## Screening point defects in crystals that contain tantalum by gap between filled and empty levels and maximum atomic spin moment

This screening covered 9 point defects in crystals that contain tantalum. Their gap between filled and empty levels and maximum atomic spin moment were computed with PBEsol in CP2K and are collected in the table. The atomic positions and cell shapes had already been relaxed with r2SCAN, not with the method used for these calculations.

```
crystal	crystal structure	defect	gap between filled and empty levels (eV)	max. spin moment of an atom (μB)
Ta3NbN4O4	Cm	25% C	0.00	0.5
LuScTa2O8	P2	Ta vacancy (site 1 of 2), cell of 23 atoms	0.32	0.3
Ta3N5	Cmcm	Re-doped, cell of 48 atoms	0.00	1.2
Lu2TaNbO8	P2	Nb-on-Lu antisite (site 2 of 2), cell of 24 atoms	0.00	1.6
Ta2O5	C2/c	Ta vacancy, cell of 27 atoms	1.07	0.4
LuYTa2O8	C2	W-doped, cell of 24 atoms	0.08	0.9
TaNbAl2O8	Cm	4.17% P	0.75	0.7
Y2TaNbO8	C2	Nb-on-Y antisite (site 1 of 2), cell of 24 atoms	0.00	1.8
LiTaO3	R3c	8.33% N	0.26	0.8
```

Crystals with a larger gap between filled and empty levels tend to have a smaller maximum atomic spin moment, though not without exceptions. W-doped LuYTa2O8 goes against the trend when set beside Ta3NbN4O4 with 25% C. Its gap between filled and empty levels is larger, 0.08 eV against 0.00 eV, while its maximum atomic spin moment is larger, 0.9 μB against 0.5 μB.